## A table of band gaps for crystals that contain bismuth

The table lists the band gaps of 16 crystals that contain bismuth, calculated with HSE06+D3(BJ) in VASP 6.6.1. The crystal structures had been relaxed with PBE+D3(BJ) before these calculations. The mean atomic mass was not calculated with the method above. It follows from the chemical formula.

```
crystal         structure  mean atomic mass (u)  band gap (eV)
AuBiS2               P3m1                 117.5          0.000
Bi6Te5Se             P3m1                 164.2          0.145
Bi2SbAsTe3Se3          Pm                 123.4          0.183
Bi2As2Te3Se3           Cm                 118.8          0.191
BiSb3Te6               Pm                 134.0          0.250
BiSbTe3               R3m                 142.7          0.315
Bi4Sb3AsTe6Se6         Pm                 125.8          0.365
Bi2Sb2Te3Se3           Cm                 128.1          0.371
BiSbTe2Se          P2_1/m                 133.0          0.415
Bi3SbTe6               Cm                 151.4          0.437
Bi2TeSeS              R3m                 131.3          0.537
Bi2Te3               R-3m                 160.2          0.552
BiSbS3                 Cm                  85.4          0.819
Bi2Sb2Te2Se3S          Pm                 118.6          0.893
BiSbBr6                C2                 101.3          2.977
BiI3                  R-3                 147.4          2.992
```

The band gap ranges from 0.000 eV for AuBiS2 to 2.992 eV for BiI3. No clear connection between the mean atomic mass and the band gap can be seen in this table. Grouping the crystals shows that the 12 which contain tellurium reach a mean band gap of 0.388 eV, against 1.697 eV for the others.